Calculated lattice parameter a, minimum optical phonon frequency and band gap for 15 crystals of space group Fm-3m that contain oxygen. Method PBEsol, program unnamed. The mean atomic mass column comes from the formula, not from the calculations.

```
crystal,a (Å),min. optical phonon at Γ (cm⁻¹),band gap (eV),mean atomic mass (u)
LaMg2NbO6,8.476,-296.7,0.26,37.6
Ca2GaOsO6,7.704,-225.4,0.00,43.6
BaCaZr2O6,8.282,-194.6,3.23,45.6
Zr3PbO4F6,10.899,55.0,2.77,47.1
La2TiMnO6,7.674,-142.7,0.00,47.7
Ba2LiRuO6,7.981,112.2,0.00,47.9
YNbCd2O6,8.228,-313.0,0.00,50.3
Sr2VReO6,7.748,86.3,0.00,50.8
Ba2TiRuO6,7.937,128.3,0.00,52.0
La2TiCdO6,8.070,-284.5,1.95,53.4
Ba2HfTiO6,8.121,117.5,2.49,59.7
Ba2TiTaO6,8.050,122.8,0.00,59.9
Ba2ZrHfO6,8.338,-56.1,3.36,64.0
Ba2LaTaO6,8.646,-152.2,3.50,69.1
Ba2TaBiO6,8.570,-143.0,2.51,76.1
```

In most rows a larger band gap goes with a larger lattice parameter a. Counterexample: band gap of BaCaZr2O6 is larger than that of LaMg2NbO6 (3.23 eV, 0.26 eV), yet the lattice parameter a of BaCaZr2O6 is smaller (8.282 Å, 8.476 Å). 3 crystals contain zirconium. Their mean band gap is 3.12 eV, against 0.89 eV for the rest.

Where the phonon table shows a negative frequency, the frequency is imaginary, and the structure is not stable in the form listed.